## Calculated ionisation energy and minimum direct gap for films that contain silicon

The table lists the ionisation energy and minimum direct gap of 13 films that contain silicon, calculated with r2SCAN in the unnamed plane-wave code.

```
crystal,crystal structure,film,ionisation energy (eV),minimum direct gap (eV)
K2SiF6(110),Fm-3m,11.4 Å,8.75,7.95
ZnSiO3(11-20),R-3,9.5 Å,7.43,3.59
Si2N2O(010),Cmc2_1,8.3 Å,6.75,3.67
MgGa2SiN4(100),I-42m,11.4 Å,6.09,0.46
Cu2SiS3(110),Cmc2_1,16.3 Å,5.44,1.68
SiGe(11-20),wurtzite,"5.9 Å, H-capped",5.23,2.86
SnGeSiC(11-20),R3m,3.8 Å,5.10,1.17
Si3Ge2(001),C2/m,"10.7 Å, H-capped",5.01,1.52
Si3Sn(11-20),R3m,"8.1 Å, H-capped",4.80,1.37
Si3Ge(11-20),R3m,"7.8 Å, H-capped",4.80,1.42
Si2GeSn(11-20),R3m,"8.1 Å, H-capped",4.71,1.33
Lu2Si3N4O3(100),P-42_1m,7.6 Å,4.63,1.67
Si9Pb(11-20),R3m,5.9 Å,4.07,0.33
```

The ionisation energy ranges from 4.07 eV for Si9Pb(11-20) to 8.75 eV for K2SiF6(110). As a rule, a higher ionisation energy goes with a larger minimum direct gap in this table. Compare MgGa2SiN4(100) and Lu2Si3N4O3(100): the ionisation energy is 6.09 eV against 4.63 eV, the minimum direct gap 0.46 eV against 1.67 eV, so MgGa2SiN4(100) combines a higher ionisation energy with a minimum direct gap that is smaller.